## Calculated maximum gap near the Fermi level and maximum atomic spin moment across point defects in crystals that contain nitrogen

The values of maximum gap near the Fermi level and maximum atomic spin moment in the table come from HSE06@PBE calculations in GPAW 26.7.0 on 15 point defects in crystals that contain nitrogen. We take the crystal structures as relaxed with PBEsol and do not relax them again.

```
crystal    crystal structure                                                                  defect  max. gap near the Fermi level (eV)  max. spin moment of an atom (μB)
Zr3Si3N8                  R3                              N vacancy (next to 1 Si), cell of 27 atoms                                1.83                             0.194
Sr2BBrN2                R-3m                                            Sr vacancy, cell of 23 atoms                                2.34                             0.162
Si3Ge3N8                 P-6                                                                 6.25% C                                2.18                             0.234
CsCN                    Amm2                                             N vacancy, cell of 35 atoms                                3.78                             0.762
AlN                 wurtzite  Al vacancy, +2.4% biaxial strain in the (0001) plane, cell of 47 atoms                                2.88                             0.218
AlBN2                 Pmc2_1                                              Si-doped, cell of 32 atoms                                2.70                             0.101
AlGa2N3                I-4m2                                            Al vacancy, cell of 29 atoms                                1.87                             0.223
GaAlN2                  P3m1                                       Ga interstitial, cell of 37 atoms                                1.60                             0.138
MgSiN2                 I-42d                                            Si vacancy, cell of 31 atoms                                1.79                             0.278
Si3N4                 P6_3/m                                                                 6.25% C                                3.21                             0.225
Si2CN4                  Aea2                                            Si vacancy, cell of 27 atoms                                4.01                             0.301
Li12WMoN8              P-4m2                     N vacancy (next to 6 Li and 1 Mo), cell of 43 atoms                                1.49                             0.343
Ge3N4                  I-43d                                               C-doped, cell of 28 atoms                                2.18                             0.235
Ge3Sn3N8                  R3                                               C-doped, cell of 28 atoms                                1.79                             0.236
SrSi6N8                 Imm2                                                                 12.5% C                                1.82                             0.211
```

In this table, the maximum atomic spin moment and the maximum gap near the Fermi level show no clear relation. The maximum atomic spin moment barely separates the Al vacancy in AlGa2N3 (0.223 μB) from Si3N4 with 6.25% C (0.225 μB), yet their maximum gap near the Fermi level differs clearly, at 1.87 eV and 3.21 eV. The N vacancy in CsCN shows the largest maximum atomic spin moment in the table (0.762 μB), while Si-doped AlBN2 shows the smallest (0.101 μB).